For this report I calculated the mean nearest-neighbour distance and formation energy of 14 crystals of four elements, using rev-vdW-DF2 in VASP, and the results are gathered in the table below.

```
crystal             mean nearest-neighbour distance (Å)  formation energy (eV/atom)
InGe2SbTe5 (R3m)                                  2.928                      −0.135
Ge3SnTe2S2 (Pm)                                   2.553                      −0.251
NbW3Se3S5 (P3m1)                                  2.464                      −0.863
CrFeI3Br3 (R3)                                    2.587                      −0.706
Sn4AsClF4 (Cm)                                    2.333                      −1.474
GeSnSb4Te8 (C2/m)                                 3.032                      −0.147
Ge2Sb4Te5S3 (Pm)                                  2.787                      −0.164
ZrTi3Se4S4 (P3m1)                                 2.514                      −1.329
HgSnTeSe (Pmn2_1)                                 2.819                      −0.178
NbTlTe2Se2 (P-6m2)                                2.838                      −0.096
TaReMo2S8 (P2/m)                                  2.429                      −0.764
SnBiPS6 (R3)                                      2.370                      −0.263
ScAlB2N4 (P3m1)                                   1.724                      −0.708
TiPtMo2Te8 (Pmm2)                                 2.736                      −0.322
```

Looking at the formation energy, the two ends of the range are NbTlTe2Se2 at −0.096 eV/atom and Sn4AsClF4 at −1.474 eV/atom. Broadly speaking, the formation energy and the mean nearest-neighbour distance rise together, though there are some exceptions. One exception concerns SnBiPS6 and ZrTi3Se4S4. The formation energy is higher for SnBiPS6 (−0.263 eV/atom) than for ZrTi3Se4S4 (−1.329 eV/atom), while the mean nearest-neighbour distance of SnBiPS6, at 2.370 Å, is smaller than that of ZrTi3Se4S4, at 2.514 Å. Likewise, Ge3SnTe2S2 has a higher formation energy than TiPtMo2Te8 (−0.251 eV/atom and −0.322 eV/atom respectively), but the mean nearest-neighbour distance of Ge3SnTe2S2 is smaller, with 2.553 Å against 2.736 Å. CrFeI3Br3 (formation energy −0.706 eV/atom) and ScAlB2N4 (formation energy −0.708 eV/atom) are nearly identical in formation energy but not in mean nearest-neighbour distance, which is 2.587 Å and 1.724 Å respectively. The mean formation energy is −0.185 eV/atom for the 7 crystals that contain tellurium and −0.872 eV/atom for all the others.